This table collects the Poisson's ratio, elastic constant C13, volume per atom and Young's modulus of 16 crystals of space group R-3m. Each value was calculated in SevenNet with SevenNet-0.

<table>
<tr><th>crystal</th><th>Poisson's ratio</th><th>C13 (GPa)</th><th>volume per atom (Å³)</th><th>Young's modulus (GPa)</th></tr>
<tr><td>HfNbB2</td><td>0.3367</td><td>202</td><td>13.4</td><td>229</td></tr>
<tr><td>CoNi3Pd4</td><td>0.3545</td><td>110</td><td>13.4</td><td>140</td></tr>
<tr><td>Au4Ru</td><td>0.4109</td><td>90</td><td>17.1</td><td>67</td></tr>
<tr><td>Mg2Ni3N</td><td>0.3348</td><td>101</td><td>11.4</td><td>151</td></tr>
<tr><td>Al4NiAgRu2</td><td>0.3916</td><td>120</td><td>13.8</td><td>101</td></tr>
<tr><td>Ge2SeS</td><td>0.2617</td><td>47</td><td>21.7</td><td>82</td></tr>
<tr><td>Zr2SeN</td><td>0.3239</td><td>127</td><td>16.3</td><td>164</td></tr>
<tr><td>TiMoN2</td><td>0.4004</td><td>394</td><td>9.6</td><td>259</td></tr>
<tr><td>ScHgF4</td><td>0.4252</td><td>54</td><td>14.7</td><td>32</td></tr>
<tr><td>LaAgO2</td><td>0.3803</td><td>59</td><td>19.8</td><td>62</td></tr>
<tr><td>NaBiO2</td><td>0.2879</td><td>34</td><td>15.6</td><td>78</td></tr>
<tr><td>Cs4TiGeCl12</td><td>0.3692</td><td>7</td><td>33.1</td><td>7</td></tr>
<tr><td>TaVCN</td><td>0.3870</td><td>196</td><td>10.0</td><td>164</td></tr>
<tr><td>HfZn3Al3</td><td>0.3345</td><td>54</td><td>18.3</td><td>79</td></tr>
<tr><td>LiBiTe2</td><td>0.2874</td><td>22</td><td>29.8</td><td>41</td></tr>
<tr><td>DyScTe2</td><td>0.3407</td><td>54</td><td>27.3</td><td>57</td></tr>
</table>

In general, a higher elastic constant C13 goes with a smaller volume per atom, although the trend is not strict. The trend does not hold for LaAgO2 and NaBiO2. Although the elastic constant C13 of LaAgO2 is higher, at 59 GPa compared with 34 GPa, its volume per atom is larger: 19.8 Å³ against 15.6 Å³. The volume per atom ranges from 9.6 Å³ for TiMoN2 to 33.1 Å³ for Cs4TiGeCl12.